Table of transverse speed of sound, lattice parameter a and Young's modulus: crystals of space group Pmmm that contain gold

The transverse speed of sound, lattice parameter a and Young's modulus of 6 crystals of space group Pmmm that contain gold were computed with MACE, using MACE-MPA-0, and are shown in the following table.

```
crystal     transverse speed of sound (km/s)  a (Å)  Young's modulus (GPa)
InCuAu2                                 1.12   4.04                  48.47
AlCu2Au                                 1.79   2.96                  90.96
Ta2AgAu                                 1.88   2.84                 152.63
Ta2CuAu                                 1.94   2.84                 162.04
Ta2AuPd                                 2.04   2.84                 185.45
Mn2Ni4AuPd                              2.69   3.71                 192.89
```

In this table, ranking the crystals by transverse speed of sound and ranking them by Young's modulus gives identical lists. Of the crystals in the table, Mn2Ni4AuPd has the highest Young's modulus (192.89 GPa) and InCuAu2 the lowest (48.47 GPa).